**Maximum zone-centre phonon frequency without LO shift and density, crystals of two elements**

For 10 crystals of two elements, maximum zone-centre phonon frequency without LO shift and density as calculated with PBEsol+D3 using GPAW.

| crystal | max. phonon at Γ, no LO shift (cm⁻¹) | density (g/cm³) |
|---|---|---|
| ZnF2 (rutile) | 526.13 | 5.027 |
| AlAs (zinc blende) | 359.69 | 3.741 |
| ZnS (zinc blende) | 292.79 | 4.327 |
| GaAs (wurtzite) | 272.87 | 5.304 |
| ZnSe (zinc blende) | 220.77 | 5.535 |
| InAs (zinc blende) | 214.60 | 5.713 |
| AlAs (rock salt) | 205.58 | 4.747 |
| ZnTe (zinc blende) | 190.58 | 5.931 |
| InP (rock salt) | 184.19 | 6.098 |
| InTe (rock salt) | 92.86 | 7.070 |

Of all entries, InTe has the highest density and AlAs (zinc blende) the lowest density, with 7.070 g/cm³ and 3.741 g/cm³. Where maximum zone-centre phonon frequency without LO shift is higher, density is mostly lower.

An exception is ZnF2: its maximum zone-centre phonon frequency without LO shift is higher than that of ZnS (526.13 cm⁻¹ against 292.79 cm⁻¹), yet its density is higher (5.027 g/cm³ against 4.327 g/cm³). In ZnS 4.327 g/cm³, ZnSe 5.535 g/cm³, ZnTe 5.931 g/cm³, one element moves down its group and density rises at each step.